## Computed values of effective hole mass, band gap and effective electron mass for sheets that contain selenium

The 6 sheets that contain selenium in the table below are compared by their effective hole mass, band gap and effective electron mass, which were computed with CP2K 2026.2 at the optB88-vdW level. The geometries were not relaxed as part of these calculations, but had been relaxed beforehand with PBE+D3(BJ).

<table>
<tr><th>crystal</th><th>form</th><th>hole mass (mₑ)</th><th>band gap (eV)</th><th>electron mass (mₑ)</th></tr>
<tr><td>WMoSe4</td><td>3 layers</td><td>0.95</td><td>0.96</td><td>0.709</td></tr>
<tr><td>WMoTeSe3</td><td>single layer</td><td>0.59</td><td>1.37</td><td>0.539</td></tr>
<tr><td>GaInTeSe</td><td>2 layers</td><td>1.68</td><td>0.82</td><td>0.160</td></tr>
<tr><td>Ga2TeSe</td><td>single layer</td><td>0.19</td><td>1.22</td><td>0.154</td></tr>
<tr><td>Bi2Sb2Te4SeS</td><td>2 layers</td><td>0.42</td><td>0.44</td><td>0.117</td></tr>
<tr><td>BiSbTe2Se</td><td>single layer</td><td>0.57</td><td>0.98</td><td>0.110</td></tr>
</table>

The effective hole mass does not follow the band gap in any obvious pattern across this set of crystals. At 1.37 eV, the band gap of WMoTeSe3 is the largest in the table, whereas Bi2Sb2Te4SeS has the smallest band gap, with 0.44 eV.